# Computed values of density of states near the Fermi level and maximum atomic spin moment for point defects in crystals that contain oxygen

In the following table I have gathered the density of states near the Fermi level and maximum atomic spin moment of 8 point defects in crystals that contain oxygen, which were obtained from HSE06 calculations carried out in the unnamed plane-wave code. These calculations start from crystal structures which had been relaxed with r2SCAN beforehand.

```
crystal    crystal structure                               defect  DOS within 0.4 eV of the Fermi level (states/eV per atom)  max. spin moment of an atom (μB)
BaRu2O6                P-31m           Mn-doped, cell of 27 atoms                                                       0.19                               2.7
Ni3O8                    R-3            S-doped, cell of 33 atoms                                                       0.14                               1.6
Al2NiO4               spinel           Sn-doped, cell of 56 atoms                                                       0.13                               1.7
IrO2                P4_2/mnm           Re-doped, cell of 24 atoms                                                       0.12                               0.8
CaRuPb2O6                R-3  Ca-on-Pb antisite, cell of 30 atoms                                                       0.12                               1.7
BaFeO3              P6_3/mmc           Mn-doped, cell of 30 atoms                                                       0.10                               4.1
VO2                 P4_2/mnm           Ag-doped, cell of 24 atoms                                                       0.08                               1.0
MoSnO4                I4_1md           Ta-doped, cell of 24 atoms                                                       0.03                               1.8
```

Comparing the maximum atomic spin moment with the density of states near the Fermi level, no clear relation between the two can be seen for these crystals. Of all the crystals in the table, Mn-doped BaFeO3 has the largest maximum atomic spin moment at 4.1 μB, while Re-doped IrO2 has the smallest maximum atomic spin moment at 0.8 μB.